For 9 films that contain titanium I ran AM05 calculations in SIESTA. The table shows the resulting density of states near the Fermi level and work function. Before these calculations, the geometries had already been relaxed with PBEsol.

```
crystal          crystal structure    film  DOS within 0.2 eV of the Fermi level (states/eV per atom)  work function (eV)
TiMoN2(10-10)                P-3m1   7.4 Å                                                        0.6               3.905
Ti2Pd(100)                  I4/mmm   6.2 Å                                                        1.2               3.110
HfTiGe2(010)                  Amm2   3.8 Å                                                        1.1               3.755
TiTaC2(110)                 P4/mmm   8.8 Å                                                        0.2               3.622
TiCr2S4(001)                  C2/m  15.8 Å                                                        0.6               4.674
HfTiSi4(010)                  Amm2   3.6 Å                                                        1.0               4.144
HfTi2Nb3C6(100)               C2/m  13.3 Å                                                        0.4               3.696
TiCuRuW(110)                  P4mm   8.8 Å                                                        0.9               4.316
TiTaSi4(110)                  F222   6.2 Å                                                        0.6               3.990
```

As far as I can tell, the density of states near the Fermi level doesn't follow the work function here, in either direction. TiCr2S4(001) has the largest work function in the table at 4.674 eV, and Ti2Pd(100) has the smallest work function at 3.110 eV.